For 10 crystals of space group P3m1, we worked out the density, minimum direct gap and mean nearest-neighbour distance. The method was optB88-vdW, and the program was CP2K. The table shows the values. The mean atomic mass is fixed by the formula. The calculations do not change it.

```
crystal,density (g/cm³),mean atomic mass (u),minimum direct gap (eV),mean nearest-neighbour distance (Å)
Ge2BiAsTe5,6.365,119,0.344,3.024
SrIBr,3.977,98,3.914,3.150
GeIBr,4.621,93,2.184,2.937
Mo2TeSe3,6.767,93,0.888,2.599
Mo2SeS3,5.357,61,1.166,2.447
Al3InAs2P2,3.591,51,0.865,2.460
SiSeS,3.782,46,1.460,2.405
Si5Ge,2.816,36,1.433,2.373
Al3Ga2InN6,4.866,35,1.231,1.937
YScAlN3,4.864,34,1.548,2.228
```

The largest mean nearest-neighbour distance belongs to SrIBr, with 3.150 Å. The smallest mean nearest-neighbour distance belongs to Al3Ga2InN6, with 1.937 Å. In most cases, a higher mean atomic mass goes with a larger mean nearest-neighbour distance. There may be exceptions. The trend does not hold for Ge2BiAsTe5 and SrIBr. Ge2BiAsTe5 has a mean atomic mass of 119 u and SrIBr one of 98 u. Still, the mean nearest-neighbour distance of Ge2BiAsTe5 is smaller: 3.024 Å against 3.150 Å. These results say nothing about whether the crystals can be made. Some of them exist only on paper.